For 9 crystals that contain silicon, the effective electron mass and band gap were calculated with PBEsol using SIESTA, and the results are given below. The crystal structures had been relaxed with PBE before these calculations. The mean atomic mass is taken from the formula, so it is not an output of the calculations.

| crystal | electron mass (mₑ) | band gap (eV) | mean atomic mass (u) |
|---|---|---|---|
| ZnSiN2 (P3m1) | 0.2 | 0.7 | 30.37 |
| Si2GeSn3N8 (Pm) | 0.2 | 1.0 | 42.64 |
| Si2PbN4 (I-42d) | 0.3 | 0.8 | 45.63 |
| Ga2SiO5 (Pnma) | 0.3 | 2.9 | 30.94 |
| Zr3HfSi2N8 (Pm) | 0.5 | 1.7 | 44.31 |
| HfSiC2 (P6_3mc) | 0.5 | 1.0 | 57.65 |
| HfSi2O6 (C222) | 0.6 | 5.0 | 36.74 |
| Si2SnO6 (C222) | 0.7 | 3.1 | 30.10 |
| Zr2SiSnO8 (I-4m2) | 0.7 | 3.3 | 38.10 |

- The band gap and the effective electron mass tend to rise together: a larger band gap usually goes with a larger effective electron mass.
- Ga2SiO5 and HfSiC2 break the pattern. The band gap is 2.9 eV for Ga2SiO5 and 1.0 eV for HfSiC2, yet the effective electron mass of Ga2SiO5, 0.3 mₑ, is smaller than the 0.5 mₑ of HfSiC2.
- Among these crystals, the band gap is largest for HfSi2O6 (5.0 eV) and smallest for ZnSiN2 (0.7 eV).